Calculated with LDA in GPAW, the maximum zone-centre phonon frequency without LO shift and mean nearest-neighbour distance of 10 crystals that contain cobalt are collected in the table below.

| crystal | structure | max. phonon at Γ, no LO shift (cm⁻¹) | mean nearest-neighbour distance (Å) |
|---|---|---|---|
| TiCo | CsCl type | 229.6 | 2.515 |
| HfCo2 | cubic Laves | 342.4 | 2.509 |
| ZrCoP | half-Heusler | 311.0 | 2.422 |
| Al2Co | I4/mmm | 475.7 | 2.461 |
| ZnCo | CsCl type | 282.8 | 2.423 |
| AlCo | CsCl type | 346.6 | 2.425 |
| CoSb | NiAs type | 289.5 | 2.526 |
| CoSi | CsCl type | 284.4 | 2.368 |
| Co4Si3Ge | R3 | 434.0 | 2.298 |
| CoCu2 | fluorite | 272.1 | 2.318 |

Of all entries, Al2Co reaches the highest maximum zone-centre phonon frequency without LO shift (475.7 cm⁻¹) and TiCo the lowest (229.6 cm⁻¹). Across the table, the maximum zone-centre phonon frequency without LO shift says little about the mean nearest-neighbour distance.